The table lists the change in volume per atom and distance to the site's neighbours of 7 point defects in crystals that contain tungsten, which we calculate with rev-vdW-DF2 in VASP 6.6.1.

| crystal | crystal structure | defect | change in volume (%) | mean distance to neighbours (Å) |
|---|---|---|---|---|
| WTe2 | P6_3/mmc | P-doped, cell of 24 atoms | -1.93 | 2.421 |
| W3MoSe5S3 | P3m1 | P-doped, cell of 36 atoms | -0.75 | 2.434 |
| NbWSe4 | P-6m2 | Cl-doped, cell of 24 atoms | -2.09 | 2.498 |
| W2TeSeS2 | P3m1 | Nb-doped, cell of 24 atoms | 0.64 | 2.601 |
| WSnSe4 | P-6m2 | Nb-doped, cell of 24 atoms | -0.41 | 2.637 |
| WTeSe | P-6m2 | Sc-doped, cell of 24 atoms | 1.74 | 2.655 |
| W3MoTe4S4 | P3m1 | 8.33% Bi | -0.05 | 2.890 |

The table shows a tendency for the distance to the site's neighbours to increase with the change in volume per atom. P-doped WTe2 departs from this tendency. Its change in volume per atom is larger than that of Cl-doped NbWSe4 (-1.93 % against -2.09 %), but its distance to the site's neighbours is smaller (2.421 Å against 2.498 Å). W3MoTe4S4 with 8.33% Bi has the largest distance to the site's neighbours in the table (2.890 Å), and P-doped WTe2 has the smallest distance to the site's neighbours (2.421 Å).